This table contains 19 crystals that contain nickel. Their density, volume per atom and density of states near the Fermi level were not taken from experiment but calculated with WC in GPAW. No calculation is required for the mean atomic mass, which is fixed by the formula.

| crystal | density (g/cm³) | volume per atom (Å³) | DOS within 0.2 eV of the Fermi level (states/eV per atom) | mean atomic mass (u) |
|---|---|---|---|---|
| NiSi (Pmmn) | 6.3 | 11.4 | 0.279 | 43 |
| Ni2SiGe (P2_1/m) | 7.2 | 12.6 | 0.269 | 55 |
| FeNiP (P-62m) | 7.5 | 10.7 | 0.621 | 49 |
| NiAs (NiAs type) | 7.9 | 14.0 | 0.579 | 67 |
| CoNi2Sn6 (I4/mmm) | 8.4 | 19.6 | 0.404 | 99 |
| InNiSn (half-Heusler) | 8.4 | 19.3 | 0.370 | 97 |
| FeNi (CsCl type) | 8.5 | 11.2 | 1.586 | 57 |
| FeNiAs (P-62m) | 8.7 | 12.1 | 0.858 | 63 |
| MnNi3 (Cu3Au type) | 8.8 | 10.8 | 1.139 | 58 |
| FeNiSb (P-62m) | 9.0 | 14.6 | 0.901 | 79 |
| FeNi3 (Cu3Au type) | 9.0 | 10.7 | 0.739 | 58 |
| Ni3Pd3Si2Ge (P-6) | 9.1 | 12.7 | 0.254 | 69 |
| MnNi2Sn (Heusler) | 9.1 | 13.3 | 0.667 | 73 |
| MnNi2Sb (Heusler) | 9.2 | 13.3 | 0.545 | 74 |
| In4Ni3Ag (Im-3m) | 9.6 | 16.0 | 0.379 | 93 |
| Ti2NiW (P4/mmm) | 9.7 | 14.4 | 0.913 | 85 |
| Ni3Sn (Fm-3m) | 9.8 | 12.5 | 0.684 | 74 |
| NiRu (CsCl type) | 11.0 | 12.0 | 1.146 | 80 |
| TaNi2 (I4/mmm) | 12.8 | 12.9 | 0.441 | 99 |

The series FeNiP 10.7 Å³, FeNiAs 12.1 Å³, FeNiSb 14.6 Å³ differs only in one element, taken from successive periods of the same group. The volume per atom becomes larger at every step. Crystals with a larger volume per atom tend to have a higher mean atomic mass as well.

An exception to this tendency is NiAs: its volume per atom is larger than that of NiRu (14.0 Å³ against 12.0 Å³), yet its mean atomic mass is lower (67 u against 80 u). Although the volume per atom is almost equal for Ni3Pd3Si2Ge and TaNi2, at 12.7 Å³ and 12.9 Å³, the mean atomic mass differs markedly: 69 u for Ni3Pd3Si2Ge against 99 u for TaNi2. Of the crystals listed, 4 contain tin. Their mean volume per atom is 16.2 Å³, against 12.6 Å³ for the remaining entries.